Here you find calculated substitution energy, distance to the site's neighbours and gap between filled and empty levels for 17 vanadium-doped crystals. The method is PBEsol, and the program is the unnamed code.

| crystal | crystal structure | defect | substitution energy (eV) | mean distance to neighbours (Å) | gap between filled and empty levels (eV) |
|---|---|---|---|---|---|
| Na2MoO4 | spinel | V-doped, cell of 56 atoms | 1.440 | 1.7155 | 0.000 |
| TaNbO5 | P1 | V-doped, cell of 42 atoms | 1.641 | 1.8181 | 2.464 |
| NbBr2O | – | V-doped, sheet, cell of 32 atoms | 0.780 | 1.8281 | 0.774 |
| Si2N2O | Cmc2_1 | V-doped, cell of 40 atoms | 2.112 | 1.8292 | 0.364 |
| Sr2ZnMoO6 | I4/m | V-doped, cell of 40 atoms | 0.938 | 1.8781 | 0.000 |
| La2Ti2O7 | Cmc2_1 | V-doped, cell of 44 atoms | 2.209 | 1.8980 | 0.450 |
| Nb2O5 | C2/c | V-doped, cell of 28 atoms | 1.598 | 1.9209 | 2.245 |
| HfTiO4 | I-4m2 | V-doped, cell of 30 atoms | 2.741 | 1.9376 | 0.000 |
| HfTi3O8 | C222 | V-doped, cell of 36 atoms | 2.649 | 1.9398 | 0.000 |
| Ti4Bi2O11 | C2/m | V-doped, cell of 34 atoms | 2.251 | 1.9445 | 0.321 |
| TiSnO4 | Cmmm | V-doped, cell of 24 atoms | 2.447 | 1.9450 | 0.227 |
| Ge2SnO6 | C2/c | V-doped, cell of 36 atoms | -1.702 | 1.9490 | 0.182 |
| SrSnO3 | Imma | V-doped, cell of 30 atoms | -1.821 | 1.9531 | 0.039 |
| SiC | R3m | V-doped, cell of 70 atoms | 2.499 | 1.9542 | 0.000 |
| HfSn3O8 | C222 | V-doped, cell of 48 atoms | -1.487 | 1.9557 | 0.119 |
| Ta3N5 | Cmcm | V-doped, cell of 48 atoms | 1.509 | 2.0451 | 0.988 |
| CdSiP2 | I-42d | V-doped, cell of 40 atoms | 0.983 | 2.3930 | 0.000 |

In this table, distance to the site's neighbours and gap between filled and empty levels show no clear relation. Similar distance to the site's neighbours does not mean similar gap between filled and empty levels. V-doped Nb2O5 has 1.9209 Å and V-doped HfTi3O8 has 1.9398 Å. But the gap between filled and empty levels is 2.245 eV for V-doped Nb2O5 and 0.000 eV for V-doped HfTi3O8. Of all crystals in the table, V-doped CdSiP2 has the largest distance to the site's neighbours (2.3930 Å). V-doped Na2MoO4 has the smallest distance to the site's neighbours (1.7155 Å). Of the crystals listed, 14 contain oxygen. Their distance to the site's neighbours averages 1.8938 Å, against 2.1308 Å for the others. The defects are neutral. Their energies are for atoms exchanged with the pure elements.